### Calculated density, formation energy and mean nearest-neighbour distance of crystals that contain oxygen

For this numerical experiment the density, formation energy and mean nearest-neighbour distance of 14 crystals that contain oxygen were calculated with vdW-DF-cx, using SIESTA 5.4.2, and the results are collected in the following table. The mean atomic mass is included for comparison. It follows from the formula and is not an outcome of the calculations.

| crystal | structure | density (g/cm³) | formation energy (eV/atom) | mean nearest-neighbour distance (Å) | mean atomic mass (u) |
|---|---|---|---|---|---|
| SnPbO3 | P4/mbm | 8.9 | -1.5737 | 2.1972 | 74.8 |
| AlRuBi2O6 | P4/mmm | 9.2 | -1.6619 | 2.0659 | 64.2 |
| ZrHfO4 | P-4m2 | 8.3 | -3.7128 | 2.0759 | 55.6 |
| GaAgO2 | Cmmm | 5.9 | -1.1397 | 1.9878 | 52.4 |
| WMoO6 | Imma | 5.5 | -2.1493 | 1.8262 | 47.0 |
| WMoO6 | Amm2 | 6.3 | -2.2163 | 1.8125 | 47.0 |
| HfSiO4 | Pmma | 3.2 | -2.9976 | 1.7295 | 45.1 |
| SiSn3O8 | R-3 | 6.8 | -1.8099 | 1.9260 | 42.7 |
| GeSnO4 | P2_1/c | 6.9 | -1.6907 | 1.9435 | 42.6 |
| ZnGeO2 | Cmc2_1 | 6.0 | -1.4153 | 1.9457 | 42.5 |
| Ca3SeO2 | I4/mmm | 3.5 | -2.6117 | 2.3892 | 38.5 |
| GeO2 | P6_222 | 3.5 | -1.5630 | 1.7622 | 34.9 |
| Cu4SiGeO8 | I-4m2 | 5.4 | -1.1786 | 1.8086 | 34.5 |
| MgAlGaO4 | Imma | 4.3 | -2.7001 | 1.9571 | 26.4 |

The values of density give no useful indication of the formation energy within this set of crystals. The calculated formation energy reaches its largest value for GaAgO2, namely -1.1397 eV/atom, and its smallest for ZrHfO4, namely -3.7128 eV/atom. The mean formation energy amounts to -1.4619 eV/atom among the 4 crystals that contain germanium and to -2.2573 eV/atom among the remaining ones.